### Crystals that contain tantalum: densities of states near the Fermi level

For 12 crystals that contain tantalum, the densities of states near the Fermi level listed here were obtained from calculations with rev-vdW-DF2, carried out in CP2K. The crystal structures had previously been relaxed with r2SCAN, and these calculations were made on the relaxed structures. The column of mean atomic mass is derived from the chemical formulae rather than from the calculations.

\begin{tabular}{lrrr}
\hline
crystal & structure & mean atomic mass (u) & DOS within 0.2 eV of the Fermi level (states/eV per atom) \\
\hline
TaIr2 & P6\_422 & 188.46 & 0.955 \\
ZrTaW & Imma & 152.00 & 1.133 \\
TaRu & R-3m & 141.01 & 1.065 \\
TaNb2Ru2W & P4mm & 125.46 & 0.850 \\
Ta3C2 & R-3m & 113.37 & 0.287 \\
Ta2CN & P3m1 & 96.98 & 0.571 \\
TaNbC & P3m1 & 95.29 & 0.285 \\
TaRu3Si2 & P4/mmm & 90.05 & 0.555 \\
MgTaInC & P-6m2 & 83.02 & 0.494 \\
ZrTa2C3 & Immm & 81.53 & 0.291 \\
ZrTaNb2N4 & P3m1 & 64.25 & 0.266 \\
TaNb4N5 & Cm & 62.26 & 0.108 \\
\hline
\end{tabular}

- The values of density of states near the Fermi level lie between 0.108 states/eV per atom, found for TaNb4N5, and 1.133 states/eV per atom, found for ZrTaW.
- As a rule, the density of states near the Fermi level and the mean atomic mass rise together in this table, although individual crystals may depart from this.
- The tendency does not hold for TaRu3Si2 and Ta3C2. With a density of states near the Fermi level of 0.555 states/eV per atom, TaRu3Si2 lies above Ta3C2 at 0.287 states/eV per atom, yet the mean atomic mass of TaRu3Si2 is lower, with 90.05 u against 113.37 u.
- MgTaInC and TaNbC also run counter to the general trend: with 0.494 states/eV per atom against 0.285 states/eV per atom, MgTaInC has the higher density of states near the Fermi level, while its mean atomic mass (83.02 u) is lower than that of TaNbC (95.29 u).
- The 3 crystals that contain nitrogen have a mean density of states near the Fermi level of 0.315 states/eV per atom, while the remaining crystals have a mean of 0.657 states/eV per atom.